Crystals that contain manganese: computed net spin moment per atom and volume per atom

For 11 crystals that contain manganese, the net spin moment per atom and volume per atom were calculated with PBE+U using VASP 6.6.1. The values are given below. Unlike the other columns, the mean atomic mass is taken from the formula rather than from the calculations.

| crystal | net moment per atom (μB) | mean atomic mass (u) | volume per atom (Å³) |
|---|---|---|---|
| Gd12Mn6Sn (Im-3) | 4.054 | 123 | 25.8 |
| Cs5Mn3O6 (I-42d) | 1.000 | 66 | 24.2 |
| BaLa2MnO5 (I4/mcm) | 0.000 | 61 | 16.0 |
| Ba2MnInF9 (P2_1) | 0.385 | 47 | 17.0 |
| Sr3ScMnO6 (C2/c) | 0.364 | 42 | 14.1 |
| BaSr2Mn10O17 (R-3m) | 1.400 | 38 | 13.0 |
| Mn3NiO7 (R-3) | 0.636 | 30 | 11.3 |
| Li3Mn2Ni5O12 (C2) | 0.591 | 28 | 9.5 |
| Mn2CO4 (Fddd) | 0.000 | 27 | 10.1 |
| MnFe3P4O16 (Pm) | 0.042 | 25 | 12.0 |
| MnP2F12 (I-42d) | 0.333 | 23 | 13.9 |

Volume per atom and mean atomic mass follow each other loosely: the crystals with a larger volume per atom are mostly those with a higher mean atomic mass. Exceptions exist, such as MnP2F12 compared with Mn3NiO7. The volume per atom of MnP2F12 (13.9 Å³) is larger than that of Mn3NiO7 (11.3 Å³), but its mean atomic mass (23 u) is lower than 30 u. Of all entries, Gd12Mn6Sn has the largest volume per atom, at 25.8 Å³, while Li3Mn2Ni5O12 has the smallest volume per atom, at 9.5 Å³.